**A table of density and maximum zone-centre phonon frequency without LO shift for crystals of three elements**

The density and maximum zone-centre phonon frequency without LO shift shown for these 12 crystals of three elements are calculated values, obtained with SevenNet-0 in SevenNet.

| crystal | structure | density (g/cm³) | max. phonon at Γ, no LO shift (cm⁻¹) |
|---|---|---|---|
| CdZnS2 | P3m1 | 4.34 | 294 |
| Be3CuO4 | Amm2 | 3.81 | 770 |
| NiPt2W | P4/mmm | 18.08 | 172 |
| Mo2SiGe | Heusler | 8.19 | 257 |
| Al4CuIr | I422 | 6.56 | 304 |
| Nb2InC | P6_3/mmc | 8.03 | 586 |
| TaTeS | F-43m | 7.60 | 329 |
| MnCr2As3 | P-3m1 | 6.60 | 234 |
| BeMoO4 | I-4 | 2.29 | 979 |
| MoTeS | F-43m | 5.91 | 360 |
| TiSiO4 | P2 | 2.31 | 1128 |
| Zn2PCl | P-4m2 | 3.29 | 304 |

As a rule, though not without exceptions, the density is lower where the maximum zone-centre phonon frequency without LO shift is higher. The rule does not hold for every pair. Nb2InC has a higher maximum zone-centre phonon frequency without LO shift than CdZnS2 (586 cm⁻¹ against 294 cm⁻¹), yet a higher density (8.03 g/cm³ against 4.34 g/cm³). Comparing MoTeS with Zn2PCl gives one more exception. The higher maximum zone-centre phonon frequency without LO shift belongs to MoTeS, at 360 cm⁻¹ against 304 cm⁻¹, but its density of 5.91 g/cm³ is still higher than the 3.29 g/cm³ of Zn2PCl. Across the table, maximum zone-centre phonon frequencies without LO shift run from 172 cm⁻¹ for NiPt2W to 1128 cm⁻¹ for TiSiO4.